The table lists the maximum gap near the Fermi level and defect formation energy of 10 point defects in crystals that contain boron, calculated with PBE in VASP.

```
crystal	crystal structure	defect	max. gap near the Fermi level (eV)	defect formation energy (eV)
BAs	I-4m2	O interstitial, −0.8% biaxial strain in the (001) plane, cell of 33 atoms	1.01	0.0
AlBN2	Cm	B-on-Al antisite (4-fold site), cell of 32 atoms	2.27	1.3
Na3BN2	P2_1/c	Na vacancy (11-fold site), cell of 23 atoms	1.75	1.9
GaBO3	R-3c	Ga-on-B antisite, cell of 40 atoms	3.54	3.3
B6As	R-3m	B-on-As antisite, cell of 28 atoms	2.60	3.9
Al6GaBN8	P-42m	N vacancy (next to 3 Al and 1 Ga), cell of 31 atoms	1.73	4.6
AlB2N3	Cmc2_1	Al vacancy, cell of 47 atoms	3.89	5.9
K3Nb3B2O12	P-62m	Nb-on-K antisite, cell of 40 atoms	2.49	5.9
B3BiO6	C2	O vacancy (site 1 of 3), cell of 29 atoms	2.89	5.9
BPO4	I-4	B vacancy, cell of 29 atoms	5.93	11.2
```

Broadly, a larger maximum gap near the Fermi level goes with a higher defect formation energy in this set. The Ga-on-B antisite in GaBO3 runs against this trend: its maximum gap near the Fermi level is larger than that of the Nb-on-K antisite in K3Nb3B2O12 (3.54 eV against 2.49 eV), yet its defect formation energy, at 3.3 eV, is lower than the 5.9 eV of the Nb-on-K antisite in K3Nb3B2O12. The largest maximum gap near the Fermi level in the table belongs to the B vacancy in BPO4 (5.93 eV), the smallest to the O interstitial in BAs (1.01 eV). Energies of the defects, all neutral, refer to exchange of atoms with the pure elements.